Using VASP at the PBE+D3(BJ) level, we have calculated the minimum optical phonon frequency and maximum zone-centre phonon frequency without LO shift of 11 crystals of space group C2/m, and the table below sets them side by side.

\begin{tabular}{lrr}
\hline
crystal & min. optical phonon at Γ (cm⁻¹) & max. phonon at Γ, no LO shift (cm⁻¹) \\
\hline
InTe & 42 & 180.88 \\
As2Se3 & 54 & 241.46 \\
CaMg2I6 & 42 & 246.57 \\
AsPTe3 & 50 & 275.65 \\
AlCuI4 & 31 & 281.56 \\
ScAuCl4 & -98 & 313.45 \\
GaAuBr4 & -72 & 315.71 \\
NbSe2Br2 & 59 & 338.38 \\
ZrPtS4 & -121 & 343.20 \\
AlCl3 & 114 & 441.47 \\
B2PN & 47 & 1246.46 \\
\hline
\end{tabular}

Setting the minimum optical phonon frequency beside the maximum zone-centre phonon frequency without LO shift, we see no recognizable trend in the values of this table. The minimum optical phonon frequency ranges from -121 cm⁻¹ for ZrPtS4 up to 114 cm⁻¹ for AlCl3. The phonon table uses negative numbers to mark imaginary frequencies. Wherever such a value appears, the structure is not stable in this form.